Computed effective electron mass and band gap of sheets that contain selenium

This memo covers 12 sheets that contain selenium. For each one the table gives effective electron mass and band gap, as calculated with GLLB-SC in GPAW. Before these calculations, the structures were relaxed with a different method, r2SCAN.

```
crystal	electron mass (mₑ)	band gap (eV)
GaInSe2	0.177	2.583
W2SeS3	0.307	2.310
Al8Te4SeS3	0.541	2.274
W2TeSe3	0.339	1.891
W3MoTe2Se6	0.396	1.838
Mo2TeSe3	0.538	1.833
WMoTe2Se2	0.435	1.766
ZrHf3Se6S2	0.386	1.488
VReSe4	0.575	1.425
PtTeSe	0.921	1.320
Pt4Te4Se3S	1.933	1.303
Pt4Te4SeS3	1.124	1.282
```

Pt4Te4Se3S comes out on top for effective electron mass with 1.933 mₑ, while GaInSe2 sits at the bottom with 0.177 mₑ. Sorting by band gap mostly sorts by effective electron mass in reverse: crystals with a larger band gap generally show a smaller effective electron mass. The trend breaks for Al8Te4SeS3 and ZrHf3Se6S2. With 2.274 eV against 1.488 eV, the band gap of Al8Te4SeS3 is larger, while its effective electron mass of 0.541 mₑ is larger than the 0.386 mₑ of ZrHf3Se6S2. If we split the table, the 3 crystals that contain platinum come to 1.326 mₑ on average for effective electron mass, and the remaining ones to 0.410 mₑ. Although PtTeSe and Pt4Te4Se3S nearly match in band gap, at 1.320 eV and 1.303 eV, they are well apart in effective electron mass, at 0.921 mₑ and 1.933 mₑ.